### Crystals of three elements: effective hole mass, bulk modulus, shear modulus and elastic constant C11

What follows is a table of 15 crystals of three elements. The effective hole mass, bulk modulus, shear modulus and elastic constant C11 in it were calculated at the LDA level with VASP.

```
crystal                hole mass (mₑ)  bulk modulus (GPa)  shear modulus (GPa)  C11 (GPa)
Mg3Te2Se (P3m1)                 0.431                41.8                 13.0         63
InB3N4 (P-43m)                  1.074               291.7                157.9        477
LaScO3 (P-6m2)                  1.458               124.6                 40.1        164
MgZn2Se3 (P3m1)                 0.269                63.4                 23.7        102
HfPtSi (half-Heusler)           0.448               184.6                 72.8        257
Ca2MgO3 (P-3m1)                 0.870               140.2                 89.7        249
Ga2AsP (P3m1)                   0.179                81.8                 50.0        155
Sc2ZnO4 (spinel)                0.919               176.4                 79.8        260
AgPN2 (I-42d)                   1.295               216.7                 87.0        318
ScInN2 (P4/mmm)                 0.506               208.9                127.7        406
Si2SeS3 (P-3m1)                 0.469                44.5                 31.1        197
Ca2ZnO3 (P-3m1)                 0.845               149.8                 57.6        235
HfSeS (P3m1)                    0.255                39.3                 28.5        138
YAgSe2 (P3m1)                   0.359                70.0                 16.7        106
Si3SnC4 (P-43m)                 0.597               203.2                152.2        342
```

The effective hole mass ranges from 0.179 mₑ for Ga2AsP up to 1.458 mₑ for LaScO3. Looking down the columns, crystals with a higher bulk modulus usually also show a larger effective hole mass. For ScInN2 and LaScO3, the bulk modulus is 208.9 GPa and 124.6 GPa, and the effective hole mass is 0.506 mₑ and 1.458 mₑ. Here the crystal with the higher bulk modulus has the smaller effective hole mass, against the tendency.